This entry collects distance to the site's neighbours and maximum gap near the Fermi level of 7 point defects in crystals that contain sulfur, each obtained with PBEsol in CP2K 2026.2.

\begin{tabular}{lrrrr}
\hline
crystal & crystal structure & defect & mean distance to neighbours (Å) & max. gap near the Fermi level (eV) \\
\hline
CdS & wurtzite & Ca-doped, cell of 36 atoms & 2.68 & 1.112 \\
SnS2 & Fd-3m & Br-doped, cell of 24 atoms & 2.93 & 0.889 \\
K2Sb4S7 & C2/c & Pb-doped, cell of 26 atoms & 2.85 & 0.813 \\
Ge4Se3S & – & I-doped, sheet, cell of 32 atoms & 3.06 & 0.335 \\
Al2CdS4 & I-4 & 25\% Si & 2.15 & 2.113 \\
BaAg2S2 & C2/m & 12.5\% As, −3\% biaxial strain in the (10-10) plane & 2.59 & 0.407 \\
AlAgS2 & P3m1 & 12.5\% Se & 2.50 & 1.398 \\
\hline
\end{tabular}

Al2CdS4 with 25% Si has the largest maximum gap near the Fermi level in the table (2.113 eV), and I-doped Ge4Se3S has the smallest maximum gap near the Fermi level (0.335 eV). A larger distance to the site's neighbours generally goes with a smaller maximum gap near the Fermi level across these crystals. Compare Br-doped SnS2 with BaAg2S2 with 12.5% As: the distance to the site's neighbours is 2.93 Å against 2.59 Å, while the maximum gap near the Fermi level is 0.889 eV against 0.407 eV, so the maximum gap near the Fermi level of Br-doped SnS2 is larger despite its larger distance to the site's neighbours.